The following table gives 8 crystals that contain oxygen together with their volume per atom and formation energy, as obtained from r2SCAN+rVV10 calculations run in the unnamed plane-wave code. Unlike the other columns, the mean atomic mass needs no calculation of this kind, since it is fixed by the formula.

| crystal | structure | mean atomic mass (u) | volume per atom (Å³) | formation energy (eV/atom) |
|---|---|---|---|---|
| Nb2O5 | P2/m | 38.0 | 13.743 | -2.885 |
| MgMoPb2O6 | I4/m | 63.1 | 12.445 | -2.039 |
| SnSO | P4/nmm | 55.6 | 15.751 | -0.847 |
| Sc2O3 | Pna2_1 | 27.6 | 12.227 | -3.829 |
| NiCuO2 | I4_122 | 38.6 | 10.077 | -0.917 |
| CaTiO3 | R-3 | 27.2 | 11.994 | -3.457 |
| TiO2 | rutile | 26.6 | 10.336 | -3.377 |
| IrRu3O8 | Immm | 52.0 | 10.370 | -1.179 |

At one end of the range is SnSO, whose formation energy is highest in the table at -0.847 eV/atom, and at the other end is Sc2O3, whose formation energy is lowest, at -3.829 eV/atom. A higher mean atomic mass and a higher formation energy tend to go together in these crystals, even if not every crystal fits the pattern. Look at MgMoPb2O6 and NiCuO2 to see that the rule is not strict: MgMoPb2O6 has a higher mean atomic mass (63.1 u against 38.6 u), but a lower formation energy (-2.039 eV/atom against -0.917 eV/atom). Nb2O5 and NiCuO2 have nearly the same mean atomic mass, 38.0 u and 38.6 u, but clearly different values of formation energy: -2.885 eV/atom and -0.917 eV/atom.